Let us work through a set of 11 crystals of space group Fd-3m that contain nickel. Their density and lattice parameter a were calculated with MACE at the MACE-MPA-0 level and are listed below. The mean atomic mass is not a result of the calculations. It follows directly from the chemical formula.

\begin{tabular}{lrrr}
\hline
crystal & density (g/cm³) & mean atomic mass (u) & a (Å) \\
\hline
MgNiO2 & 4.94 & 29 & 8.5225 \\
NiO2 & 4.81 & 30 & 7.9433 \\
Ni3O4 & 5.74 & 34 & 8.2209 \\
MnNiO2 & 5.66 & 36 & 8.8085 \\
Ni3S4 & 4.76 & 43 & 9.4718 \\
CdNiO2 & 7.37 & 51 & 9.0135 \\
Mn3Ni2Si & 6.86 & 52 & 10.6295 \\
Zn3Ni2Si & 7.38 & 57 & 10.7132 \\
CoNi & 8.92 & 59 & 7.0509 \\
Ta3Ni2Si & 13.09 & 115 & 11.1793 \\
NiIr & 16.01 & 125 & 7.4670 \\
\hline
\end{tabular}

Plotting lattice parameter a against mean atomic mass for this table would show a scatter without a clear trend. The 3 crystals that contain silicon have a mean lattice parameter a of 10.8407 Å. For the others, the mean is 8.3123 Å. Reading down the lattice parameter a column, Ta3Ni2Si has the largest value at 11.1793 Å, and CoNi has the smallest at 7.0509 Å.